Calculated lattice parameter a and refractive index for crystals of space group P-43m

Each of the 8 crystals of space group P-43m in this table has its lattice parameter a and refractive index given, calculated with r2SCAN+D4 in the unnamed plane-wave code.

```
crystal,a (Å),long-wavelength refractive index
CuBC4N4,5.3710,1.8
Be4SO3,4.0840,1.9
Be4S3O,4.5951,2.2
Al3InN4,4.5112,2.2
Zn3CdS4,5.4902,2.3
ZnCd3S4,5.7311,2.3
Zn4SeS3,5.4374,2.4
Cd4SeS3,5.9185,2.4
```

If we group by whether the crystals contain cadmium, the 3 that do average 2.3 in refractive index, and the others 2.1. Crystals with a higher refractive index mostly have a larger lattice parameter a too. Compare Al3InN4 and CuBC4N4. The refractive index of Al3InN4 is higher, 2.2 against 1.8, but its lattice parameter a is smaller: 4.5112 Å against 5.3710 Å. Another pair that does not fit is Zn4SeS3 and ZnCd3S4. With 2.4 against 2.3, Zn4SeS3 has the higher refractive index. Its lattice parameter a, however, is smaller: 5.4374 Å for Zn4SeS3 against 5.7311 Å for ZnCd3S4.